My calculations with mBEEF in VASP gave the density of states near the Fermi level and formation energy of the 9 crystals of three elements shown in the table. The mean atomic mass in the table is not a result of my calculations. It follows directly from the formula of each crystal.

\begin{tabular}{lrrr}
\hline
crystal & DOS within 0.2 eV of the Fermi level (states/eV per atom) & formation energy (eV/atom) & mean atomic mass (u) \\
\hline
Zr2VC3 (P-3m1) & 0.377 & -0.729 & 44.9 \\
Al4Ni3Ru (P4/mmm) & 0.332 & -0.824 & 48.1 \\
TiNbSi (P-62m) & 0.709 & -0.648 & 56.3 \\
MnNi4Ge3 (Im-3m) & 0.394 & -0.246 & 63.4 \\
HfTi5Ga4 (P4/m) & 1.053 & -0.460 & 69.7 \\
InNi4Ge3 (Im-3m) & 0.442 & -0.073 & 70.9 \\
SiSnAs2 (I-42d) & 0.116 & 0.130 & 74.2 \\
Zr2WSi2 (P4/mbm) & 0.328 & -0.707 & 84.5 \\
TaCo2Ru (P4/mmm) & 0.812 & -0.180 & 100.0 \\
\hline
\end{tabular}

The density of states near the Fermi level ranges from 0.116 states/eV per atom for SiSnAs2 to 1.053 states/eV per atom for HfTi5Ga4. The formation energy and the density of states near the Fermi level do not seem to be related in any clear way here.